This table gives the bulk modulus, maximum zone-centre phonon frequency without LO shift and volume per atom of 16 crystals that contain aluminium. The figures were calculated, using PET-OMat-S within UPET 0.3.1.

| crystal | structure | bulk modulus (GPa) | max. phonon at Γ, no LO shift (cm⁻¹) | volume per atom (Å³) |
|---|---|---|---|---|
| AlBSbN | R3m | 105.2 | 804.4 | 14.890 |
| Y3Al3In2N8 | Pm | 129.6 | 688.7 | 14.358 |
| ScAl2In2N5 | C2/m | 191.3 | 687.4 | 10.955 |
| TiNbAl2Co4 | P4/mmm | 179.1 | 385.9 | 12.853 |
| Al3Ni2Ru | Cmmm | 170.6 | 381.7 | 12.559 |
| Al2NiCu | Imm2 | 119.2 | 378.8 | 12.986 |
| Ti3Al6Ni2W | P2/m | 134.8 | 374.6 | 14.712 |
| Al6SbAs5 | Cm | 64.7 | 366.9 | 24.573 |
| TiAlCoNi | P4mm | 155.5 | 363.1 | 12.745 |
| ZnAl2FeNi2 | Pm | 155.3 | 359.8 | 11.940 |
| Al5RhMo2 | P4/mmm | 153.7 | 355.6 | 15.119 |
| ZrTaAl4Co6 | Pmm2 | 162.5 | 355.1 | 13.011 |
| SrMg2Al2 | Cm | 36.1 | 332.6 | 26.021 |
| Ti2AlPd2P | R3m | 136.0 | 320.6 | 17.207 |
| AlCoCu | P3m1 | 132.3 | 316.9 | 12.392 |
| LaAlGaAu3 | P2/m | 96.9 | 290.8 | 20.259 |

The volume per atom ranges from 10.955 Å³ for ScAl2In2N5 up to 26.021 Å³ for SrMg2Al2. There is a tendency, rather than a strict rule, for a higher bulk modulus to accompany a smaller volume per atom. Compare Al5RhMo2 with Al2NiCu. The bulk modulus is 153.7 GPa for Al5RhMo2 and 119.2 GPa for Al2NiCu, so Al5RhMo2 has the higher bulk modulus, but its volume per atom is larger: 15.119 Å³ against 12.986 Å³. ZrTaAl4Co6 also departs from the pattern when set against AlCoCu: its bulk modulus is higher (162.5 GPa against 132.3 GPa), yet its volume per atom is larger (13.011 Å³ against 12.392 Å³).